For 9 crystals of three elements I calculated the degrees of spin polarisation near the Fermi level with rSCAN in Quantum ESPRESSO 7.5. The results are in the table that follows. Structural relaxation was done separately, with PBEsol, before the calculations reported here. Mean atomic mass is fixed by the formula, so it is not a result of these calculations.

| crystal | structure | mean atomic mass (u) | degree of spin polarisation (%) |
|---|---|---|---|
| Co2PdPt | Pmmm | 104.8 | 66.44 |
| CdCuO2 | P3m1 | 52.0 | 78.51 |
| Fe2PdPt | Pmmm | 103.3 | 59.74 |
| Mn2FeNi | P4/mmm | 56.1 | 62.67 |
| Mn3Co3Ni2 | P4mm | 57.4 | 53.36 |
| CoNiRu | P3m1 | 72.9 | 17.26 |
| Ti3MnS6 | R-3 | 39.1 | 41.35 |
| Mn3Ni2Pt3 | P4mm | 108.4 | 12.65 |
| Fe6NiPt | P4/mmm | 73.6 | 60.82 |

Comparing degree of spin polarisation near the Fermi level with mean atomic mass across these crystals gives no recognisable trend. The 5 crystals that contain nickel have a mean degree of spin polarisation near the Fermi level of 41.35 %. For the others the mean is 61.51 %.